**Band gaps across crystals of two elements**

What follows is a table of 10 crystals of two elements. The band gaps in it were calculated at the AM05 level with Quantum ESPRESSO. Before these calculations, the structures had been relaxed with a different method, r2SCAN. Only the mean atomic mass is not a result of the calculations, since it is just the formula weight divided by the number of atoms.

```
crystal  structure  band gap (eV)  mean atomic mass (u)
NbCo2     P6_3/mmc          0.000                 70.26
WO2           Pbcn          0.000                 71.95
La5Pb3    P6_3/mcm          0.000                164.52
Nb3In        Pm-3n          0.000                 98.38
MoC      NiAs type          0.000                 53.98
Sb2O3        P-3m1          0.350                 58.30
GeO2          Pbca          2.086                 34.88
InF3          R-3c          4.172                 42.95
HfO2          Pbca          4.351                 70.16
GaF3          R-3c          5.049                 31.68
```

- Looking down the columns, crystals with a higher mean atomic mass usually show a smaller band gap.
- For HfO2 and MoC, the mean atomic mass is 70.16 u and 53.98 u, and the band gap is 4.351 eV and 0.000 eV. Here the crystal with the higher mean atomic mass has the larger band gap, against the tendency.
- The mean atomic mass hardly separates NbCo2 (70.26 u) from HfO2 (70.16 u), but the band gap does: 0.000 eV for the first and 4.351 eV for the second.